### Computed values of ionisation energy, electron affinity and minimum direct gap for films that contain oxygen

Calculations with PBEsol+D3(BJ), run in GPAW, provide the ionisation energy, electron affinity and minimum direct gap of the 9 films that contain oxygen listed below. The atomic positions and cell shapes had been optimized beforehand with PBE.

| crystal | crystal structure | film | ionisation energy (eV) | electron affinity (eV) | minimum direct gap (eV) |
|---|---|---|---|---|---|
| SnSiO4(010) | Cmmm | 6.5 Å | 7.6 | 6.042 | 1.5 |
| MgSiO3(001) | C2/c | 5.0 Å | 5.8 | 2.622 | 3.2 |
| SiO2(0001) | P3_221 | 5.5 Å | 8.3 | 4.858 | 3.5 |
| CaO(001) | rock salt | 19.4 Å | 4.1 | 1.076 | 3.1 |
| Ga2O3(0001) | R-3c | 4.5 Å | 6.3 | 4.107 | 2.3 |
| SiGeO4(100) | Cmmm | 15.3 Å | 7.9 | 5.633 | 2.3 |
| GeO2(100) | rutile | 6.7 Å | 8.4 | 6.298 | 2.1 |
| MgZnO2(001) | – | 9 Å, Zn at the surface | 4.7 | 3.402 | 2.6 |
| In2O3(0001) | R-3c | 9.8 Å | 6.6 | 5.336 | 1.3 |

Among the crystals in the table, SiO2(0001) has the largest minimum direct gap, at 3.5 eV, while In2O3(0001) has the smallest, at 1.3 eV. As a rule, those crystals whose minimum direct gap is larger have an electron affinity that is smaller. Not every crystal fits. SiO2(0001) has a larger minimum direct gap than CaO(001) (3.5 eV against 3.1 eV), but a larger electron affinity (4.858 eV against 1.076 eV).